We calculated the maximum atomic spin moment and gap between filled and empty levels of 7 point defects in crystals that contain sulfur with HSE03, using VASP 6.6.1, and collect the results in the table below. Structural relaxation had been carried out separately with PBEsol before the properties were computed.

| crystal | crystal structure | defect | max. spin moment of an atom (μB) | gap between filled and empty levels (eV) |
|---|---|---|---|---|
| CaSO4 | Cmcm | 25% Y | 0.698 | 0.33 |
| BaFe2S4 | P6_322 | Co-doped, cell of 28 atoms | 3.498 | 1.33 |
| Al2SeS | – | Al-on-Se antisite, sheet, cell of 36 atoms | 0.056 | 0.17 |
| MoS2 | – | 12.5% Sb, sheet | 0.150 | 0.00 |
| La2SO2 | P-3m1 | La vacancy, cell of 29 atoms | 0.302 | 0.00 |
| CsCSN | Pnma | 25% B | 0.449 | 1.11 |
| Ge4Se3S | – | P-doped, sheet, cell of 32 atoms | 0.077 | 0.00 |

A larger maximum atomic spin moment is, for most of the crystals, accompanied by a larger gap between filled and empty levels. This trend is not without exceptions. MoS2 with 12.5% Sb has a larger maximum atomic spin moment than the Al-on-Se antisite in Al2SeS (0.150 μB against 0.056 μB), yet its gap between filled and empty levels is smaller (0.00 eV against 0.17 eV).